Crystals of space group Pm compared by effective hole mass, band gap and effective electron mass

The effective hole mass, band gap and effective electron mass of 9 crystals of space group Pm were calculated with r2SCAN in VASP and are gathered in the table that follows. Before these calculations, each structure was relaxed with r2SCAN+rVV10. Mean atomic masses are listed for reference. They follow from the formulas rather than from the calculations.

| crystal | hole mass (mₑ) | band gap (eV) | electron mass (mₑ) | mean atomic mass (u) |
|---|---|---|---|---|
| Ge3PbTe4 | 0.22 | 0.301 | 0.17 | 116.94 |
| Ge4TeSeSO | 0.43 | 0.614 | 0.77 | 68.14 |
| CdSn5S6 | 0.34 | 0.726 | 0.37 | 74.86 |
| Ge2Sn2Se3S | 0.57 | 0.731 | 0.38 | 81.46 |
| Ge4TeSeS2 | 0.36 | 0.780 | 0.42 | 70.15 |
| Pb4Bi4Te5Se5 | 0.27 | 0.874 | 0.23 | 149.87 |
| W4Te3Se4S | 1.03 | 1.000 | 0.49 | 122.18 |
| Mg2ZnGe3O6 | 1.31 | 1.387 | 0.54 | 35.66 |
| SrPb3O4 | 0.97 | 2.224 | 0.35 | 96.65 |

No crystal here exceeds Ge4TeSeSO in effective electron mass, and none falls below Ge3PbTe4, whose value of 0.17 mₑ compares with 0.77 mₑ for Ge4TeSeSO. On the whole, the effective electron mass runs against the mean atomic mass. Where the mean atomic mass is higher, the effective electron mass is usually smaller. Not every pair follows it, however. For W4Te3Se4S the mean atomic mass is 122.18 u and for CdSn5S6 it is 74.86 u, so W4Te3Se4S has the higher mean atomic mass, but its effective electron mass of 0.49 mₑ is larger than the 0.37 mₑ found for CdSn5S6. Separating out the 3 crystals that contain lead gives a mean effective electron mass of 0.25 mₑ for that group and 0.49 mₑ for the remainder.